**Comparing densities of states near the Fermi level across crystals of space group I4/mmm**

Below are 10 crystals of space group I4/mmm. Their densities of states near the Fermi level come from calculations with LDA in SIESTA 5.4.2. The relaxation of the structures was done beforehand, with PBEsol. The mean atomic mass follows from the formula alone. It is not a result of the calculations.

| crystal | mean atomic mass (u) | DOS within 0.2 eV of the Fermi level (states/eV per atom) |
|---|---|---|
| NbAl3 | 43.5 | 0.136 |
| Hf3CN2 | 95.9 | 0.235 |
| Zr3CN2 | 52.3 | 0.269 |
| Al3Ru2 | 56.6 | 0.276 |
| Ti3CN2 | 30.6 | 0.343 |
| CaPd2As2 | 80.6 | 0.362 |
| ZrHf2Ti2N5 | 61.4 | 0.387 |
| Nb4N3 | 59.1 | 0.403 |
| ZrV2N3 | 39.2 | 0.656 |
| Co4Pt5 | 134.6 | 1.047 |

The density of states near the Fermi level is highest for Co4Pt5, at 1.047 states/eV per atom. It is lowest for NbAl3, at 0.136 states/eV per atom. The mean atomic mass does not tell us much about the density of states near the Fermi level in this table. There is no clear pattern. We can follow one element down its group: Ti3CN2 0.343 states/eV per atom, Zr3CN2 0.269 states/eV per atom, Hf3CN2 0.235 states/eV per atom. The density of states near the Fermi level drops from each crystal to the next.